Computed elastic constant C13, shear modulus and lattice parameter a for crystals of space group R3m that contain carbon

Using PET-OMAD-S in UPET, we calculated the elastic constant C13, shear modulus and lattice parameter a of 17 crystals of space group R3m that contain carbon, and the results are listed below.

```
crystal,C13 (GPa),shear modulus (GPa),a (Å)
HfTi3CN3,165.8,165.64,3.053
HfTi4CN4,168.6,164.88,3.036
Ti3VC2N2,170.8,164.08,2.980
Hf3VC2N2,157.1,162.83,3.167
Ta3VMoC5,228.8,157.33,3.089
ZrHf3CN3,169.1,156.22,3.209
Si7PbC8,62.8,141.51,3.150
TaMoCN,196.4,116.13,3.122
TaVMoC2,188.2,109.37,3.025
TiVMoC2,147.2,102.61,2.993
NbVPC,173.6,93.44,3.141
ZrSiC2,102.1,54.60,3.301
Si9C,54.7,53.13,3.686
ZrHfC,63.4,39.16,3.281
HfTaC,98.3,38.10,3.176
Si4Ge4SnC,48.9,35.90,3.812
TaGaGeC,115.5,20.38,3.361
```

- On the whole, shear modulus and lattice parameter a pull in opposite directions here: where the shear modulus is higher, the lattice parameter a is usually smaller.
- Counterexample: Hf3VC2N2, shear modulus 162.83 GPa, lattice parameter a 3.167 Å, against TiVMoC2, shear modulus 102.61 GPa, lattice parameter a 2.993 Å. The shear modulus is higher for Hf3VC2N2, the lattice parameter a larger.
- At the top end of the lattice parameter a range sits Si4Ge4SnC with 3.812 Å, and at the bottom end sits Ti3VC2N2 with 2.980 Å.